What follows is a table of 12 sheets that contain sulfur, each given with its band gap and layer spacing. None of these figures was measured: they come from calculations with r2SCAN+D3(BJ), carried out in the unnamed code.

```
crystal       form  band gap (eV)  layer spacing (Å)
SbS2      2 layers           1.46             5.2016
InSbS     2 layers           1.81             5.6474
VS2       2 layers           0.00             5.7968
SiS2      3 layers           1.75             5.8697
WMo2S6    3 layers           1.05             6.1726
TiS5      3 layers           0.00             6.4078
W2TeS3    2 layers           0.67             6.5960
GaS       4 layers           2.09             7.7844
Ga2SeS    2 layers           2.17             7.8366
BiSbS2I2  2 layers           1.96             8.6094
TiS3      2 layers           0.51             8.7183
ZnIn2S4   2 layers           0.00            12.4206
```

The layer spacing does not appear to follow the band gap in any recognisable way here. Averaged over the 3 crystals that contain antimony, the band gap is 1.74 eV. For the remainder, the average is 0.92 eV.